**Computed values of lattice parameter a and density for crystals with the cubic perovskite structure**

This table holds calculated lattice parameter a and density for 9 crystals with the cubic perovskite structure. I ran the calculations in SevenNet at the SevenNet-l3i5 level. The mean atomic mass in the table is not a calculated result. It follows from the formula.

```
crystal  mean atomic mass (u)  a (Å)  density (g/cm³)
LiMgF3                  17.65  3.909              2.5
NaMgF3                  20.86  3.953              2.8
KMgF3                   24.08  4.052              3.0
CaTiO3                  27.19  3.888              3.8
KPbF3                   60.66  4.842              4.4
YTiO3                   36.95  3.893              5.2
CsPbF3                  79.42  4.900              5.6
LaGaO3                  51.33  3.912              7.1
TlNiF3                  64.01  4.146              7.5
```

As a rule, the density and the mean atomic mass rise together in this table, though not in every case. One deviation concerns YTiO3 and KPbF3: with 5.2 g/cm³ against 4.4 g/cm³, YTiO3 has the higher density, yet its mean atomic mass, 36.95 u, is lower than the 60.66 u of KPbF3. Although the atoms of KPbF3 are heavier than those of YTiO3, KPbF3 has the lower density, because its volume per atom is 22.707 Å³ compared with 11.800 Å³. In this table the highest density belongs to TlNiF3, with 7.5 g/cm³, and the lowest density to LiMgF3, with 2.5 g/cm³. Down the group, each replacement raises the density: LiMgF3 2.5 g/cm³, NaMgF3 2.8 g/cm³, KMgF3 3.0 g/cm³. Averaged over the 3 crystals that contain magnesium, the density is 2.8 g/cm³. For the rest it is 5.6 g/cm³.